## Comparison of crystals that contain aluminium by mean nearest-neighbour distance, formation energy, density and minimum direct gap

The table lists mean nearest-neighbour distance, formation energy, density and minimum direct gap for 12 crystals that contain aluminium, calculated with r2SCAN in VASP.

```
crystal     structure  mean nearest-neighbour distance (Å)  formation energy (eV/atom)  density (g/cm³)  minimum direct gap (eV)
NbAlPb2O6        Pmm2                                2.032                       −2.40              8.5                    1.940
TaAl2PO8           P2                                1.774                       −2.86              6.1                    4.109
Al2GaInN4       P-42m                                1.944                       −0.97              5.2                    2.378
AlGaInSb3          Cm                                2.689                       −0.23              5.1                    0.668
Al5InN6          P2/m                                2.032                       −1.13              5.1                    4.388
AlGaIn2As4         Cm                                2.502                       −0.46              5.1                    0.694
GaAlAs2        Pmc2_1                                2.452                       −0.53              4.5                    1.476
YSc4Al2N7          Cm                                2.094                       −1.84              4.4                    1.561
Sc4AlN5          I4/m                                2.162                       −1.98              4.2                    1.552
Al2InAs2P        Imm2                                2.454                       −0.55              4.1                    1.852
Al2TeSe2           P1                                2.413                       −0.84              4.1                    2.645
Al5As4P          Imm2                                2.424                       −0.65              3.5                    1.768
```

The mean nearest-neighbour distance is largest for AlGaInSb3, at 2.689 Å, and smallest for TaAl2PO8, at 1.774 Å. A higher formation energy mostly goes with a larger mean nearest-neighbour distance. Exceptions exist, among them Al2GaInN4 and Sc4AlN5. The formation energy of Al2GaInN4 is higher (−0.97 eV/atom versus −1.98 eV/atom), while its mean nearest-neighbour distance is smaller (1.944 Å versus 2.162 Å).